Calculated band gaps of crystals that contain tellurium

We calculated the band gaps of 9 crystals that contain tellurium with PBEsol+D3(BJ) as implemented in Quantum ESPRESSO 7.5, and the values are collected in the table. Before the properties were calculated, each structure had been relaxed at the PBEsol level. The values of mean atomic mass were taken from the formulas and were not part of the computed results.

```
crystal    structure  band gap (eV)  mean atomic mass (u)
La4TeSeO4       P2/m           1.62                 82.62
MgCdTe2         P3m1           1.27                 97.98
Cd2TeSe           Cm           0.30                107.85
HgZnTe2          R3m           0.00                130.29
Zn6TeSeS4       P3m1           0.17                 60.59
Mg2TeSe          R3m           1.65                 63.80
Hg4TeSe3        Pmm2           0.00                145.86
InTe            Pnnm           0.00                121.21
Zn2TeSe          R3m           0.51                 84.33
```

In most cases, a higher mean atomic mass was accompanied by a smaller band gap. For MgCdTe2 and Zn6TeSeS4, the relation was reversed: MgCdTe2 had the higher mean atomic mass (97.98 u, compared with 60.59 u), yet its band gap (1.27 eV) was larger than that of Zn6TeSeS4 (0.17 eV).